## Crystals that contain carbon compared by volume per atom, density and maximum atomic spin moment

PBE calculations in VASP 6.6.1 gave the volume per atom, density and maximum atomic spin moment listed here for 7 crystals that contain carbon.

```
crystal             volume per atom (Å³)  density (g/cm³)  max. spin moment of an atom (μB)
LiVC2O6 (R32)                     10.071              2.9                             1.847
CrFeCN (P3m1)                      9.584              5.8                             1.329
CoBC (P-6m2)                       7.751              5.8                             1.584
Gd3AlC (Pm-3m)                    24.082              7.0                             6.821
Mn6Zn2CN (P4/mmm)                 11.065              7.3                             1.849
Mn6GaInC2 (P4/mmm)                11.666              7.7                             2.634
HfCrCN (P4/mmm)                   10.720              9.9                             2.364
```

Crystals with a larger volume per atom mostly have a larger maximum atomic spin moment as well. Compare CrFeCN and CoBC: the volume per atom is 9.584 Å³ against 7.751 Å³, so larger for CrFeCN, but the maximum atomic spin moment of CrFeCN, 1.329 μB, is smaller than the 1.584 μB of CoBC. The largest volume per atom belongs to Gd3AlC (24.082 Å³), the smallest to CoBC (7.751 Å³).